## Point defects in crystals that contain magnesium: defect formation energy, gap between filled and empty levels and maximum shift of a host atom

For 6 point defects in crystals that contain magnesium, the defect formation energy, gap between filled and empty levels and maximum shift of a host atom below were calculated with r2SCAN in VASP.

```json
[
  {"crystal": "MgH2", "crystal structure": "Pbcn", "defect": "Mg vacancy, cell of 23 atoms", "defect formation energy (eV)": 2.14, "gap between filled and empty levels (eV)": 3.49, "max. shift of a host atom (Å)": 2.61},
  {"crystal": "MgSiN2", "crystal structure": "I-42d", "defect": "N interstitial, cell of 33 atoms", "defect formation energy (eV)": 4.26, "gap between filled and empty levels (eV)": 1.35, "max. shift of a host atom (Å)": 0.63},
  {"crystal": "MgO2", "crystal structure": "Pa-3", "defect": "Li interstitial, cell of 25 atoms", "defect formation energy (eV)": 1.76, "gap between filled and empty levels (eV)": 0.00, "max. shift of a host atom (Å)": 0.26},
  {"crystal": "MgZn5O6", "crystal structure": "C222", "defect": "Zn vacancy (site 2 of 3), cell of 23 atoms", "defect formation energy (eV)": 6.03, "gap between filled and empty levels (eV)": 0.00, "max. shift of a host atom (Å)": 0.25},
  {"crystal": "Mg3Zn2CdO6", "crystal structure": "P3m1", "defect": "Cd-on-Zn antisite (site 1 of 2), cell of 36 atoms", "defect formation energy (eV)": 1.12, "gap between filled and empty levels (eV)": 1.26, "max. shift of a host atom (Å)": 0.20},
  {"crystal": "LiMgAs", "crystal structure": "half-Heusler", "defect": "Li interstitial, cell of 25 atoms", "defect formation energy (eV)": 1.01, "gap between filled and empty levels (eV)": 0.00, "max. shift of a host atom (Å)": 0.09}
]
```

As a rule, a larger gap between filled and empty levels goes with a larger maximum shift of a host atom in this table. Compare the Cd-on-Zn antisite in Mg3Zn2CdO6 and the Li interstitial in MgO2: the gap between filled and empty levels is 1.26 eV against 0.00 eV, the maximum shift of a host atom 0.20 Å against 0.26 Å, so the Cd-on-Zn antisite in Mg3Zn2CdO6 combines a larger gap between filled and empty levels with a maximum shift of a host atom that is smaller. The gap between filled and empty levels averages 0.42 eV over the 3 crystals that contain oxygen and 1.61 eV over all others.